Using HSE06 in VASP 6.6.1, we calculated the band gap and maximum atomic spin moment of 16 crystals of space group P3m1, and the results are listed below. Before these calculations, the crystal structures were relaxed with PBE. For mean atomic mass, the formula is all that is needed, so this column is not a calculated property.

| crystal | band gap (eV) | max. spin moment of an atom (μB) | mean atomic mass (u) |
|---|---|---|---|
| TiMoCN | 0.0 | 0.8 | 42.46 |
| VInAsN | 0.0 | 1.5 | 63.67 |
| MgNiO2 | 4.2 | 1.7 | 28.75 |
| AlFeAsN | 0.0 | 3.9 | 42.94 |
| AlFePN | 0.0 | 3.9 | 31.95 |
| LaFeO3 | 2.5 | 4.1 | 48.55 |
| MnZnS2 | 2.2 | 4.5 | 46.11 |
| MnZnSeS | 1.7 | 4.5 | 57.84 |
| MnCdTe2 | 1.6 | 4.5 | 105.64 |
| Mn2TeO | 0.0 | 4.5 | 63.37 |
| MnZnTeO | 0.0 | 4.6 | 65.98 |
| EuSnN2 | 0.0 | 6.3 | 74.67 |
| EuGeN2 | 0.0 | 6.4 | 63.15 |
| GdLuO3 | 5.5 | 6.8 | 76.04 |
| LaGdSeO2 | 3.4 | 6.9 | 81.43 |
| LaGdTeO2 | 1.8 | 6.9 | 91.15 |

VInAsN and EuGeN2 have nearly the same mean atomic mass (63.67 u and 63.15 u), but their maximum atomic spin moment differs clearly: 1.5 μB against 6.4 μB. Crystals with a higher mean atomic mass tend to have a larger maximum atomic spin moment as well, though there are exceptions. Exceptions exist. Take VInAsN: its mean atomic mass, 63.67 u, is higher than that of MnZnS2, 46.11 u. Yet its maximum atomic spin moment, 1.5 μB, is smaller than that of MnZnS2, 4.5 μB. The same happens with MnCdTe2 and EuGeN2: MnCdTe2 has a higher mean atomic mass than EuGeN2 (105.64 u vs. 63.15 u) but a smaller maximum atomic spin moment (4.5 μB vs. 6.4 μB). A mean maximum atomic spin moment of 6.9 μB applies to the 3 crystals that contain gadolinium, against 3.9 μB for all other entries.